### Calculated volume per atom, formation energy and density of crystals that contain caesium

The table lists the volume per atom, formation energy and density of 21 crystals that contain caesium, calculated with PET-OMat-S in UPET. The column of mean atomic mass is derived from the formula alone.

```
crystal              volume per atom (Å³)  mean atomic mass (u)  formation energy (eV/atom)  density (g/cm³)
CsRb3Ga4S8 (C2)                      31.2                  57.8                      -1.041              3.1
CsRbIn2Cl6 (F-43m)                   34.4                  66.1                      -1.615              3.2
Cs3K2Cl5 (P4/mmm)                    33.7                  65.4                      -2.040              3.2
CsRbTi4P2C2 (I4mm)                   24.4                  49.6                      -0.430              3.4
Cs2CrAgCl6 (P-3m1)                   31.3                  63.8                      -1.568              3.4
CsSrAl7Ge (P4mm)                     23.6                  48.2                      -0.068              3.4
CsLiPb2Cl6 (P4/mmm)                  36.8                  76.7                      -1.470              3.5
Cs4Sn3S3 (Fmm2)                      43.0                  98.4                      -0.630              3.8
CsRbI8 (Pc)                          52.2                 123.4                      -0.825              3.9
CsBaI3 (Pnma)                        52.7                 130.2                      -1.846              4.1
Cs4NbBiI12 (R-3m)                    50.4                 130.9                      -1.098              4.3
Cs3KAg2Sb2 (Pm)                      42.0                 112.1                      -0.397              4.4
Cs2CdPbBr6 (P4/mmm)                  39.3                 106.5                      -1.409              4.5
CsLuScAsC (P4mm)                     31.3                  88.0                      -0.417              4.7
CsFeTe2 (C2/c)                       39.3                 111.0                      -0.451              4.7
Cs2CuPbBr6 (Fm-3m)                   34.7                 101.6                      -1.234              4.9
Cs2PtI6 (Fm-3m)                      45.3                 135.8                      -0.972              5.0
Cs2InAuI6 (P4/mmm)                   43.2                 133.9                      -0.931              5.2
Cs2TlAuI6 (P4/mmm)                   45.7                 142.9                      -0.887              5.2
CsLaTi2Se6 (P-6m2)                   25.4                  84.1                      -1.230              5.5
CsAu2I3 (Cmcm)                       43.4                 151.3                      -0.622              5.8
```

The density spans from 3.1 g/cm³ for CsRb3Ga4S8 to 5.8 g/cm³ for CsAu2I3. In most cases, the density is higher where the mean atomic mass is higher. Cs4NbBiI12 departs from this trend: its mean atomic mass of 130.9 u exceeds the 84.1 u of CsLaTi2Se6, yet its density of 4.3 g/cm³ is lower than the 5.5 g/cm³ of CsLaTi2Se6. Heavier atoms would raise the density of Cs4NbBiI12, but they occupy 50.4 Å³ each, compared with 25.4 Å³ in CsLaTi2Se6. The larger volume per atom makes Cs4NbBiI12 the less dense of the two. Crystals that contain gold, 3 in number, average 5.4 g/cm³ in density, while the rest average 4.1 g/cm³.